For 11 hafnium vacancies in crystals that contain carbon, we calculated outward shift of the neighbours and defect formation energy with PET-OMAD-S, using UPET 0.3.1. The results are given in the following table.

```
crystal,crystal structure,defect,mean outward shift of neighbours (Å),defect formation energy (eV)
HfTi3C2N2,Pmm2,"Hf vacancy, cell of 31 atoms",0.0,6.15
HfTa3C4,R-3m,"Hf vacancy, cell of 31 atoms",0.0,6.36
HfTiCN,P4/mmm,"Hf vacancy, −1% biaxial strain in the (001) plane, cell of 31 atoms",0.0,5.36
HfTa2NbC4,Cmmm,"Hf vacancy, cell of 31 atoms",0.0,5.89
Hf4CN3,R-3m,"Hf vacancy (next to 3 C and 3 N), cell of 31 atoms",0.1,5.07
Hf2CN,R-3m,"Hf vacancy (next to 6 C), cell of 31 atoms",0.1,7.63
Hf3C2N,I4/mmm,"Hf vacancy (next to 5 C and 1 N), cell of 29 atoms",0.1,7.26
ScHf2C3,P-3m1,"Hf vacancy, cell of 23 atoms",0.1,9.80
Zr2Hf2CN3,R-3m,"Hf vacancy, cell of 31 atoms",0.1,3.09
Hf6C5,C2/m,"Hf vacancy (site 2 of 2), cell of 32 atoms",0.1,4.86
ZrHfC2,R-3m,"Hf vacancy, cell of 27 atoms",0.1,9.47
```

In this table, the defect formation energy and the outward shift of the neighbours show no clear relation to each other. At the upper end of the defect formation energy column stands the Hf vacancy in ScHf2C3 with 9.80 eV. At the lower end stands the Hf vacancy in Zr2Hf2CN3 with 3.09 eV. The defects are treated as neutral. Atoms added or removed are exchanged with the pure elements, and the energies are given on that basis.